**Computed Fermi velocity, formation energy and degree of spin polarisation near the Fermi level across crystals that contain cobalt**

The table lists Fermi velocity, formation energy and degree of spin polarisation near the Fermi level for 12 crystals that contain cobalt, calculated with PBEsol in Quantum ESPRESSO 7.5.

| crystal | mean Fermi velocity (×10⁵ m/s) | formation energy (eV/atom) | degree of spin polarisation (%) |
|---|---|---|---|
| Nb2CoCu (P4/mmm) | 3.39 | 0.105 | 6.0 |
| Al3Co (P-6m2) | 3.98 | −0.119 | 12.4 |
| FeCoPdRh (Pmmm) | 3.23 | 0.024 | 29.6 |
| CoNi2Ru (P-6m2) | 2.54 | 0.135 | 34.2 |
| CoCu (P-3m1) | 4.82 | 0.061 | 40.6 |
| Co2NiGe (Heusler) | 2.41 | −0.114 | 57.2 |
| AlCo2Ag (Heusler) | 2.13 | 0.084 | 64.9 |
| CoCuAg (P3m1) | 3.67 | 0.303 | 66.1 |
| FeCoPt (Imm2) | 2.83 | −0.078 | 66.5 |
| InCoNiCu (F-43m) | 2.07 | 0.153 | 68.8 |
| Fe2CoPd (P3m1) | 2.42 | 0.129 | 68.9 |
| ZnCoO2 (P-6m2) | 1.62 | −0.942 | 96.3 |

Sorted by formation energy, the crystals show no clear pattern in degree of spin polarisation near the Fermi level. Of all entries, ZnCoO2 shows the lowest formation energy, −0.942 eV/atom, and CoCuAg the highest formation energy, 0.303 eV/atom.